Here you find 7 elemental crystals. For each of them, the Debye temperature, density and elastic constant C12 were calculated with SevenNet-0 in SevenNet 0.13.0, and the table shows the results.

```
crystal        elastic Debye temperature (K)  density (g/cm³)  C12 (GPa)
C (diamond)                          1631.77             3.50      266.5
Ni (hcp)                              464.57             9.03      174.2
Fe (hcp)                              425.79             9.04      163.6
Al (P6_3/mmc)                         380.59             2.72       64.9
Al (fcc)                              377.20             2.72       67.5
Co (fcc)                              376.17             8.96       99.4
Sn (diamond)                          149.92             5.38       30.1
```

The Debye temperature and the elastic constant C12 tend to move together in this table, although not every pair of crystals follows the pattern. Not every pair fits. Take Al (P6_3/mmc) (Debye temperature 380.59 K, elastic constant C12 64.9 GPa) and Co (Debye temperature 376.17 K, elastic constant C12 99.4 GPa): Al (P6_3/mmc) has the higher Debye temperature, yet its elastic constant C12 is lower. With 1631.77 K, the Debye temperature of C is the highest in this table. The Debye temperature of Sn, 149.92 K, is the lowest.